For a first look at crystals of three elements, the table shows the volume per atom, effective electron mass, formation energy and band gap of 9 of them, as calculated with PBE in VASP.

| crystal | volume per atom (Å³) | electron mass (mₑ) | formation energy (eV/atom) | band gap (eV) |
|---|---|---|---|---|
| Cu3AgCl4 (P-43m) | 21.693 | 0.21 | -0.4151 | 0.428 |
| LiInBr2 (P4/mmm) | 26.980 | 0.33 | -0.9935 | 1.208 |
| Tl6SeO6 (R-3) | 19.391 | 0.76 | -0.6361 | 1.565 |
| Sc4InN5 (R3m) | 14.928 | 0.34 | -1.2686 | 1.803 |
| CsLi3S2 (P-3m1) | 33.554 | 0.44 | -1.0349 | 2.709 |
| HfSi5N8 (Pm) | 11.625 | 0.91 | -1.0558 | 2.877 |
| Hf2N2O (Cmc2_1) | 20.318 | 0.86 | -2.0751 | 3.322 |
| Mg2BeO3 (Imm2) | 10.303 | 0.37 | -2.5849 | 4.005 |
| ZrSiO4 (C222_1) | 21.475 | 0.79 | -2.9972 | 4.751 |

The largest effective electron mass belongs to HfSi5N8 (0.91 mₑ), and the smallest to Cu3AgCl4 (0.21 mₑ). There is a tendency here: a larger effective electron mass usually goes along with a larger band gap.

The trend is not followed by Tl6SeO6 and Mg2BeO3. The effective electron mass of Tl6SeO6 is larger (0.76 mₑ, against 0.37 mₑ for Mg2BeO3), while the band gap of Tl6SeO6, at 1.565 eV, is smaller than the 4.005 eV of Mg2BeO3. HfSi5N8 and ZrSiO4 are another exception: HfSi5N8 has the larger effective electron mass (0.91 mₑ against 0.79 mₑ), yet its band gap is smaller than that of ZrSiO4 (2.877 eV against 4.751 eV). On average, the effective electron mass is 0.70 mₑ for the 4 crystals that contain oxygen and 0.45 mₑ for the remaining ones. Expect the PBE densities to be slightly too low, because the volumes usually come out slightly larger than measured.